### Calculated mean nearest-neighbour distance, formation energy and elastic constant C44 of crystals that contain zirconium

This table gives 17 crystals that contain zirconium and their mean nearest-neighbour distance, formation energy and elastic constant C44. All values come from PET-OMat-S calculations run in UPET 0.3.1.

```
crystal              mean nearest-neighbour distance (Å)  formation energy (eV/atom)  C44 (GPa)
ZrHfN2 (I4_1/amd)                                 2.2533                      −1.815     103.21
Zr4TiN5 (R-3m)                                    2.2566                      −1.783     160.23
Zr2Hf2CN3 (R-3m)                                  2.2712                      −1.622     160.26
ZrTi3NbN5 (I4mm)                                  2.1182                      −1.580     109.79
Zr4HfC2N3 (R-3m)                                  2.2952                      −1.506     157.86
ZrTiTaN3 (P3m1)                                   2.1911                      −1.505     171.43
ZrTiNbN3 (I4mm)                                   2.1550                      −1.485      68.35
Zr2VCN2 (P-3m1)                                   2.2279                      −1.205     166.20
Zr3CN (R3c)                                       2.2759                      −1.096      95.53
ZrNb3C2N2 (P3m1)                                  2.2391                      −0.910     100.63
ZrTiSi (P-62m)                                    2.6738                      −0.775      91.01
ZrTaCoSi2 (I-4m2)                                 2.4999                      −0.476      40.50
ZrTiC2 (P6_3mc)                                   2.0523                      −0.358      89.05
ZrW3N4 (P3m1)                                     1.9908                      −0.327      33.56
ZrAl8 (I4/mmm)                                    2.8322                      −0.120      32.93
ZrCd2 (cubic Laves)                               3.0070                      −0.029      38.95
ZrSiC2 (R3m)                                      1.9893                       0.032      23.05
```

Of the crystals in the table, ZrTiTaN3 has the highest elastic constant C44, at 171.43 GPa. ZrSiC2 has the lowest, at 23.05 GPa. Most crystals with a higher formation energy show a lower elastic constant C44. ZrTiTaN3 and ZrHfN2 are an exception. ZrTiTaN3 has the higher formation energy (−1.505 eV/atom against −1.815 eV/atom). Yet its elastic constant C44 is higher, at 171.43 GPa against 103.21 GPa.